This table collects r2SCAN results for the electron–phonon coupling constant, electron mean free path at 300 K and formation energy of 7 crystals of space group Pmn2_1 that contain silicon. I performed the calculations with the unnamed code.

| crystal | electron–phonon coupling λ | electron mean free path at 300 K (nm) | formation energy (eV/atom) |
|---|---|---|---|
| CoPtSiGe | 0.2 | 10.1 | −0.4179 |
| TiNiSi2 | 0.3 | 6.4 | −0.5451 |
| TiPtSiGe | 0.3 | 5.1 | −0.5805 |
| NiPtSi2 | 0.3 | 9.9 | −0.5694 |
| NiPdSi2 | 0.3 | 10.0 | −0.4433 |
| NiPtSiGe | 0.3 | 8.6 | −0.4689 |
| PdPtSiGe | 0.4 | 7.8 | −0.5426 |

The formation energy ranges from −0.5805 eV/atom for TiPtSiGe to −0.4179 eV/atom for CoPtSiGe. A longer electron mean free path at 300 K mostly goes along with a higher formation energy in this set. An exception: NiPtSi2 has a longer electron mean free path at 300 K than PdPtSiGe (9.9 nm against 7.8 nm), yet its formation energy of −0.5694 eV/atom is lower than the −0.5426 eV/atom of PdPtSiGe. For NiPtSi2 and NiPdSi2, the formation energies (−0.5694 eV/atom and −0.4433 eV/atom) differ clearly, although the electron mean free paths at 300 K (9.9 nm and 10.0 nm) are nearly the same.

These calculations do not show whether all of these crystals can be made, and some of them exist only on paper.